## Calculated outward shift of the neighbours and defect formation energy for point defects in crystals that contain nitrogen

We calculated the outward shift of the neighbours and defect formation energy of 6 point defects in crystals that contain nitrogen with PET-OMat-S, using UPET 0.3.1, and collected the results in the table below.

```
crystal     crystal structure                                      defect  mean outward shift of neighbours (Å)  defect formation energy (eV)
GaAl3N4                 Pm-3m         Al-on-Ga antisite, cell of 32 atoms                                 -0.04                        -2.699
Ga3InN4                P6_3mc         Ga-on-In antisite, cell of 48 atoms                                 -0.15                        -1.130
GaIn3AsN3                P3m1  N vacancy (next to 4 In), cell of 31 atoms                                 -0.20                         0.183
Si3Ge2SnN8                 Pm   N vacancy (site 1 of 8), cell of 27 atoms                                 -0.02                         3.098
Ta6CN2                   P312                Ta vacancy, cell of 26 atoms                                  0.02                         3.333
ScInN2                   P3m1   N vacancy (site 4 of 6), cell of 35 atoms                                  0.09                         3.740
```

Of the crystals listed, the N vacancy in ScInN2 had the highest defect formation energy (3.740 eV) and the Al-on-Ga antisite in GaAl3N4 the lowest (-2.699 eV). In general, a higher defect formation energy went together with a larger outward shift of the neighbours, although not in every case. One deviation concerned the N vacancy in GaIn3AsN3 and the Al-on-Ga antisite in GaAl3N4. Although the N vacancy in GaIn3AsN3 had the higher defect formation energy, with 0.183 eV against -2.699 eV, its outward shift of the neighbours (-0.20 Å) was smaller than that of the Al-on-Ga antisite in GaAl3N4 (-0.04 Å). The mean defect formation energy was -1.215 eV among the 3 crystals that contain gallium and 3.390 eV among the others. The defects considered carried no charge, and their energies were given relative to the pure elements with which atoms were exchanged.